We report density, minimum direct gap, volume per atom and formation energy of 11 crystals that contain zirconium, all computed with PBE using CP2K.

| crystal | density (g/cm³) | minimum direct gap (eV) | volume per atom (Å³) | formation energy (eV/atom) |
|---|---|---|---|---|
| ZrAl2PbO6 (P4/mmm) | 7.1 | 2.64 | 10.53 | -2.49 |
| BaCaZr2O6 (Amm2) | 5.1 | 3.73 | 14.94 | -3.23 |
| Zr2Si3O10 (Imm2) | 1.7 | 5.22 | 27.94 | -2.89 |
| ZrO2 (fluorite) | 6.1 | 3.79 | 11.25 | -3.38 |
| Ba3ZrTi2O9 (Pmm2) | 5.8 | 2.57 | 14.21 | -3.16 |
| ZrHfSi2S8 (I-4m2) | 3.8 | 1.62 | 21.16 | -1.02 |
| Zr3HfS8 (C222) | 4.1 | 0.35 | 24.08 | -1.49 |
| ZrTeO4 (Cmmm) | 5.5 | 1.75 | 14.22 | -1.99 |
| Zr3HfSe8 (Pm) | 6.3 | 0.72 | 23.92 | -1.30 |
| Mg4ZrTiO8 (C2/m) | 3.7 | 2.99 | 11.73 | -2.82 |
| BaSrZrHfO6 (F-43m) | 6.7 | 3.35 | 14.72 | -3.35 |

Extremes of formation energy: ZrHfSi2S8 at -1.02 eV/atom and ZrO2 at -3.38 eV/atom. Crystals with a higher formation energy mostly have a smaller minimum direct gap. Zr2Si3O10 and BaSrZrHfO6 run against this trend. The formation energy of Zr2Si3O10 is higher (-2.89 eV/atom against -3.35 eV/atom), but its minimum direct gap is larger (5.22 eV against 3.35 eV). The mean formation energy is -2.91 eV/atom for the 8 crystals that contain oxygen and -1.27 eV/atom for all others.

These calculations leave open whether all crystals can be made, and some are known only on paper.